Calculated maximum zone-centre phonon frequency without LO shift, elastic constant C44 and lattice parameter a for crystals of the CsCl type

For this part of the report, 14 crystals of the CsCl type were calculated with PBEsol in VASP, and their maximum zone-centre phonon frequency without LO shift, elastic constant C44 and lattice parameter a are given in the table.

| crystal | max. phonon at Γ, no LO shift (cm⁻¹) | C44 (GPa) | a (Å) |
|---|---|---|---|
| MgTl | 148.93 | 10 | 3.62 |
| AuPd | 177.47 | 101 | 3.16 |
| ScCd | 177.78 | 64 | 3.49 |
| VCr | 324.45 | 35 | 2.88 |
| CsAu | 59.95 | 11 | 4.17 |
| SrMg | 170.91 | 21 | 4.13 |
| MnNi | 256.80 | 117 | 2.87 |
| LuZn | 143.53 | 59 | 3.43 |
| YRh | 146.20 | 41 | 3.38 |
| YHg | 101.98 | 40 | 3.67 |
| TiBe | 489.96 | 119 | 2.90 |
| GaIr | 179.11 | 73 | 3.02 |
| KI | 75.32 | 4 | 4.23 |
| LiAu | 355.64 | 47 | 3.06 |

Of all the crystals in the table, KI had the largest lattice parameter a (4.23 Å), and MnNi had the smallest lattice parameter a (2.87 Å). When the crystals were compared, those with a larger lattice parameter a mostly had a lower maximum zone-centre phonon frequency without LO shift. An exception to this was SrMg: its lattice parameter a (4.13 Å) was larger than that of LuZn (3.43 Å), but its maximum zone-centre phonon frequency without LO shift (170.91 cm⁻¹) was higher than that of LuZn (143.53 cm⁻¹). GaIr (3.02 Å) and LiAu (3.06 Å) were nearly matched in lattice parameter a, but not in maximum zone-centre phonon frequency without LO shift, where GaIr had 179.11 cm⁻¹ and LiAu had 355.64 cm⁻¹.